The table below covers 8 crystals that contain magnesium. For each one it gives the band gap and density as I computed them with revTPSS in VASP 6.6.1.

```
crystal	band gap (eV)	density (g/cm³)
RbMgBi (P4/nmm)	0.48	4.852
CsMgBi (P4/nmm)	0.67	5.213
KMgBi (P4/nmm)	0.55	4.426
NaMgSb (P4/nmm)	1.10	3.411
MgS (wurtzite)	3.63	2.043
Mg4Si2GeSnN8 (P1)	2.70	4.000
NaMgBi (P4/nmm)	0.26	4.892
MgNi3B (Pm-3m)	0.00	6.295
```

The band gap and the density run against each other fairly well: a larger band gap mostly means a lower density, with some exceptions. It doesn't hold for every pair. For CsMgBi I get a band gap of 0.67 eV and a density of 5.213 g/cm³, for RbMgBi a band gap of 0.48 eV and a density of 4.852 g/cm³, so CsMgBi has the larger band gap but its density is higher.